### Crystals of four elements: computed maximum atomic spin moment and density of states near the Fermi level

This entry collects maximum atomic spin moment and density of states near the Fermi level of 7 crystals of four elements, each obtained with PBEsol in VASP 6.6.1.

| crystal | structure | max. spin moment of an atom (μB) | DOS within 0.2 eV of the Fermi level (states/eV per atom) |
|---|---|---|---|
| Fe2Pt2SnSb | R3m | 3.0 | 1.3 |
| CoPtRhRu | P4mm | 1.3 | 1.2 |
| In2Co2NiAu | P3m1 | 0.9 | 0.9 |
| Mn2GaNi4Pb | R-3m | 3.4 | 0.6 |
| LuZnFeO4 | R3m | 2.6 | 0.5 |
| BaY2FeO6 | R-3 | 1.7 | 0.5 |
| KMnCoAs2 | I-4m2 | 2.2 | 0.4 |

Among these crystals, the largest maximum atomic spin moment belongs to Mn2GaNi4Pb and the smallest maximum atomic spin moment to In2Co2NiAu. No clear link between density of states near the Fermi level and maximum atomic spin moment appears among these crystals. For the 3 crystals that contain cobalt, the mean maximum atomic spin moment comes to 1.5 μB, while the other crystals give 2.7 μB.